# Computed surface energy and minimum direct gap for a set of films that contain antimony

The table below lists the surface energy and minimum direct gap of 14 films that contain antimony. All values were calculated with r2SCAN in VASP 6.6.1.

| crystal | crystal structure | film | surface energy (J/m²) | minimum direct gap (eV) |
|---|---|---|---|---|
| AlInSbP(11-20) | P3m1 | 8.5 Å | 0.552 | 1.615 |
| GaSb(110) | zinc blende | 11.0 Å | 0.571 | 1.032 |
| PaSb2(100) | P4/nmm | 8.6 Å | 0.980 | 0.253 |
| Al4SbAs2P(11-20) | P3m1 | 4.1 Å | 0.590 | 2.317 |
| Al3Ga2Sb4P(11-20) | R3m | 4.2 Å | 0.486 | 1.806 |
| Al2SbAs(11-20) | R3m | 8.4 Å | 0.659 | 1.599 |
| AlInBSb3(010) | Cm | 6.2 Å | 0.569 | 0.491 |
| CaSb2O6(11-20) | P-31m | 8.0 Å | 1.540 | 2.292 |
| VGe2Sb(11-20) | R3m | 3.6 Å | 0.663 | 0.499 |
| Al4GaSb5(100) | Imm2 | 4.4 Å | 0.529 | 1.693 |
| In3SbAs2(100) | I-4m2 | 6.6 Å | 0.545 | 0.929 |
| In2SbAs(11-20) | R3m | 8.9 Å | 0.449 | 1.004 |
| NaCdSb(010) | Pnma | 9.4 Å | 0.423 | 0.712 |
| Al4Sb3As(11-20) | R3m | 8.5 Å | 0.631 | 1.472 |

The values in the table do not show any clear tendency linking the surface energy with the minimum direct gap. Of the crystals in the table, CaSb2O6(11-20) has the highest surface energy, at 1.540 J/m², and NaCdSb(010) has the lowest, at 0.423 J/m².